**Calculated degree of spin polarisation near the Fermi level, density of states near the Fermi level and maximum atomic spin moment of crystals that contain nickel**

For 13 crystals that contain nickel, the degree of spin polarisation near the Fermi level, density of states near the Fermi level and maximum atomic spin moment were calculated with LDA, using FLEUR, and are given below. All crystals were taken in structures that had already been relaxed with PBE.

| crystal | structure | degree of spin polarisation (%) | DOS within 0.2 eV of the Fermi level (states/eV per atom) | max. spin moment of an atom (μB) |
|---|---|---|---|---|
| MnFeCo2Ni4 | Pmm2 | 5.03 | 1.157 | 2.74 |
| NiAgPt2 | P4/mmm | 12.27 | 1.200 | 0.49 |
| Fe2CoNi2Pt3 | Pmm2 | 45.85 | 0.798 | 2.97 |
| NiPd3 | Cu3Au type | 51.80 | 1.920 | 0.78 |
| Fe2Ni3Pt3 | P-4m2 | 55.98 | 0.984 | 2.98 |
| Mn2CdNi | P4/mmm | 56.01 | 0.916 | 3.37 |
| Ni2PdPt | P4mm | 56.52 | 1.604 | 0.78 |
| AlFeNiPt | F-43m | 59.43 | 1.129 | 2.80 |
| Mn2NiAg | P4/mmm | 59.55 | 0.780 | 3.49 |
| Co2Ni2PdPt3 | Pmm2 | 62.70 | 1.522 | 1.89 |
| Co2NiAg | P4mm | 65.84 | 1.083 | 1.66 |
| Co2NiPt | Cmmm | 67.70 | 1.223 | 1.69 |
| Ni5Pd3 | I4/mmm | 74.44 | 1.784 | 0.79 |

Where the maximum atomic spin moment was larger, the density of states near the Fermi level was usually lower. The tendency did not hold for Ni5Pd3 and NiAgPt2. Ni5Pd3 had a maximum atomic spin moment of 0.79 μB and a density of states near the Fermi level of 1.784 states/eV per atom, while NiAgPt2 had 0.49 μB and 1.200 states/eV per atom, so the larger maximum atomic spin moment came with the higher density of states near the Fermi level. Another exception concerned MnFeCo2Ni4 and Co2NiAg. Although MnFeCo2Ni4 had the larger maximum atomic spin moment, at 2.74 μB against 1.66 μB, its density of states near the Fermi level was higher, at 1.157 states/eV per atom against 1.083 states/eV per atom for Co2NiAg.

Calculations of this kind did not show whether all of these crystals can be made, and some of them exist only on paper.